# Films that contain silicon: band gap and electron affinity

The table lists the band gap and electron affinity of 15 films that contain silicon, calculated with HSEsol in VASP. All values refer to crystal structures that had been relaxed with PBE in an earlier step.

| crystal | crystal structure | film | band gap (eV) | electron affinity (eV) |
|---|---|---|---|---|
| SiC(10-10) | wurtzite | 8.0 Å, H-capped | 3.9 | 1.7 |
| Sr2Si(010) | Pnma | 7.7 Å | 0.3 | 2.6 |
| Si2Ge(11-20) | P3m1 | 3.9 Å, H-capped | 2.8 | 2.7 |
| SiGeSn(010) | Cm | 4.2 Å, H-capped | 2.6 | 2.9 |
| Si2Ge3Sn(100) | I-4m2 | 4.1 Å, H-capped | 2.1 | 3.1 |
| Li4SiGeS6(010) | Cm | 11.8 Å | 3.5 | 3.3 |
| SiGe(110) | zinc blende | 9.9 Å, H-capped | 1.7 | 3.3 |
| SiGeO4(001) | P2_1/c | 4.7 Å | 6.0 | 3.5 |
| Si3N4(0001) | P6_3/m | 7.3 Å | 3.1 | 3.5 |
| Si5S2O8(001) | – | 9 Å, S at the surface | 4.1 | 3.9 |
| Si5Te2O8(001) | – | 9 Å, Te at the surface | 2.4 | 3.9 |
| TiPtSi(110) | half-Heusler | 10.4 Å | 0.5 | 4.0 |
| TiSiO4(010) | Pmn2_1 | 9.0 Å | 4.5 | 4.4 |
| SiO2(0001) | P3_221 | 9.2 Å | 5.2 | 4.5 |
| Si3SnC4(11-20) | R3m | 6.4 Å | 1.2 | 4.5 |

No crystal in the table exceeds the band gap of SiGeO4(001) (6.0 eV), and none falls below that of Sr2Si(010) (0.3 eV). The band gap shows no systematic dependence on the electron affinity for these crystals.